The data cover 11 crystals of space group Cm. Their mean nearest-neighbour distance and density were computed in UPET 0.3.1 at the PET-MAD-S 1.6+D3(BJ) level. The mean atomic mass follows directly from the formula of each crystal.

| crystal | mean nearest-neighbour distance (Å) | mean atomic mass (u) | density (g/cm³) |
|---|---|---|---|
| Al7As2P3N2 | 2.16 | 32.8 | 3.15 |
| Al4SbAs2P | 2.43 | 51.3 | 3.63 |
| Al5Ga3As8 | 2.44 | 59.0 | 4.35 |
| Ga4SbAs2P | 2.42 | 72.7 | 5.20 |
| ZrSnSe3S | 2.65 | 79.8 | 5.22 |
| SiGe3C4 | 1.93 | 36.8 | 5.35 |
| In8TeSe6S | 2.64 | 97.0 | 5.44 |
| GaIn3TeSe3 | 2.61 | 97.3 | 5.45 |
| In4SbAs2P | 2.61 | 95.2 | 5.50 |
| YScGaN3 | 2.15 | 40.9 | 5.74 |
| Mo4Se3S5 | 2.43 | 65.1 | 5.75 |

As a rule, a larger mean nearest-neighbour distance comes with a higher mean atomic mass. The trend is clear but not strict. ZrSnSe3S and GaIn3TeSe3 go against this tendency. ZrSnSe3S has the larger mean nearest-neighbour distance of the two (2.65 Å against 2.61 Å). Yet its mean atomic mass is lower (79.8 u against 97.3 u). Al5Ga3As8 and Ga4SbAs2P form one more exception. With 2.44 Å, Al5Ga3As8 has a larger mean nearest-neighbour distance than Ga4SbAs2P with 2.42 Å. Even so, Al5Ga3As8 has a lower mean atomic mass, at 59.0 u against 72.7 u.